For each of 19 crystals that contain iodine, the table gives band gap, shear modulus and static permittivity. The values come from calculations with PBE+D3(BJ), carried out in VASP. The band gaps given here, calculated with PBE+D3(BJ), are expected to be smaller than measured band gaps in most cases.

```json
[
  {"crystal": "Zr3HfP4I4 (P3m1)", "band gap (eV)": 1.43, "shear modulus (GPa)": 24.11, "static relative permittivity": 19.4},
  {"crystal": "BiSbS2I2 (Pmn2_1)", "band gap (eV)": 1.56, "shear modulus (GPa)": 12.64, "static relative permittivity": 44.2},
  {"crystal": "Bi2IBrO2 (P4mm)", "band gap (eV)": 1.59, "shear modulus (GPa)": 23.57, "static relative permittivity": 42.3},
  {"crystal": "Sn3PbI8 (P-3m1)", "band gap (eV)": 1.78, "shear modulus (GPa)": 7.31, "static relative permittivity": 20.8},
  {"crystal": "SbAsI6 (R3)", "band gap (eV)": 1.87, "shear modulus (GPa)": 8.29, "static relative permittivity": 17.8},
  {"crystal": "ScI3 (P-31m)", "band gap (eV)": 1.92, "shear modulus (GPa)": 9.04, "static relative permittivity": 9.6},
  {"crystal": "PI3 (R-3)", "band gap (eV)": 1.94, "shear modulus (GPa)": 7.80, "static relative permittivity": 10.3},
  {"crystal": "ZnCdI2Br2 (Pmm2)", "band gap (eV)": 1.94, "shear modulus (GPa)": 6.91, "static relative permittivity": 8.0},
  {"crystal": "MgZnI4 (P2/m)", "band gap (eV)": 1.97, "shear modulus (GPa)": 10.45, "static relative permittivity": 11.8},
  {"crystal": "BiSbI3Cl3 (P3)", "band gap (eV)": 2.18, "shear modulus (GPa)": 5.62, "static relative permittivity": 17.1},
  {"crystal": "BiI3 (P-31m)", "band gap (eV)": 2.18, "shear modulus (GPa)": 6.08, "static relative permittivity": 14.0},
  {"crystal": "MgCdI2Br2 (Pmm2)", "band gap (eV)": 2.26, "shear modulus (GPa)": 5.71, "static relative permittivity": 7.1},
  {"crystal": "LaYI6 (R3)", "band gap (eV)": 2.72, "shear modulus (GPa)": 5.55, "static relative permittivity": 7.5},
  {"crystal": "LaIO (P4/nmm)", "band gap (eV)": 3.20, "shear modulus (GPa)": 23.81, "static relative permittivity": 13.1},
  {"crystal": "MgI2 (CdI2 type)", "band gap (eV)": 3.48, "shear modulus (GPa)": 10.64, "static relative permittivity": 7.5},
  {"crystal": "Mg4I7Br (P3m1)", "band gap (eV)": 3.49, "shear modulus (GPa)": 10.48, "static relative permittivity": 7.3},
  {"crystal": "Mg4I5Br3 (Cm)", "band gap (eV)": 3.64, "shear modulus (GPa)": 10.24, "static relative permittivity": 7.0},
  {"crystal": "Mg4I3Br5 (Cm)", "band gap (eV)": 3.66, "shear modulus (GPa)": 10.19, "static relative permittivity": 6.7},
  {"crystal": "CsI (CsCl type)", "band gap (eV)": 3.88, "shear modulus (GPa)": 7.54, "static relative permittivity": 7.5}
]
```

Across the table, the static permittivity ranges from 6.7 for Mg4I3Br5 to 44.2 for BiSbS2I2. The table shows a tendency for the band gap to be smaller in crystals whose static permittivity is higher. An exception is BiSbI3Cl3: its static permittivity is higher than that of ScI3 (17.1 against 9.6), but its band gap is larger (2.18 eV against 1.92 eV). MgCdI2Br2 and Mg4I5Br3 have nearly the same static permittivity (7.1 and 7.0), but their band gap differs clearly: 2.26 eV and 3.64 eV. Averaged over the 4 crystals that contain bismuth, the static permittivity is 29.4. Over the others it is 10.8.